This entry collects calculated values of the mean nearest-neighbour distance and minimum direct gap for 8 crystals of two elements. All calculations were carried out in VASP at the AM05+SOC level.

```
crystal             mean nearest-neighbour distance (Å)  minimum direct gap (eV)
CdTe (zinc blende)                                2.827                      0.4
SnO2 (fluorite)                                   2.199                      1.6
ZrO2 (fluorite)                                   2.194                      3.8
HfO2 (fluorite)                                   2.174                      3.8
TiO2 (fluorite)                                   2.073                      1.7
SnO2 (rutile)                                     2.072                      0.9
GaN (zinc blende)                                 1.946                      1.8
TeO3 (R-3c)                                       1.934                      1.3
```

Comparing the minimum direct gap with the mean nearest-neighbour distance across the table reveals no evident trend. The largest mean nearest-neighbour distance in the table belongs to CdTe (2.827 Å), the smallest to TeO3 (1.934 Å). Going down the group in the series TiO2 2.073 Å, ZrO2 2.194 Å, HfO2 2.174 Å, the mean nearest-neighbour distance neither rises nor falls consistently.